**Single layers and their mean nearest-neighbour distance, energy above the bulk and band gap**

For 7 single layers, the mean nearest-neighbour distance, energy above the bulk and band gap were calculated with PBE+D3(BJ) using Quantum ESPRESSO 7.5 and are given below.

| crystal | mean nearest-neighbour distance (Å) | energy above the bulk (J/m²) | band gap (eV) |
|---|---|---|---|
| Mg2BrCl3 | 2.54 | 0.189 | 5.607 |
| CdBr2 | 2.80 | 0.203 | 3.261 |
| SnPbI4 | 3.20 | 0.201 | 2.192 |
| GaIn3S4 | 2.46 | 0.296 | 1.845 |
| ZnPbTe2 | 2.77 | 0.331 | 1.405 |
| Zn2PI | 2.41 | 0.331 | 1.185 |
| CuSnO2 | 2.02 | 0.358 | 0.000 |

Among the crystals listed, Mg2BrCl3 has the largest band gap, at 5.607 eV, and CuSnO2 the smallest, at 0.000 eV. In most cases, the band gap is smaller where the energy above the bulk is higher. The tendency is not followed by CdBr2 and SnPbI4. Although the energy above the bulk of CdBr2 is higher (0.203 J/m² against 0.201 J/m²), its band gap is larger than that of SnPbI4 (3.261 eV against 2.192 eV).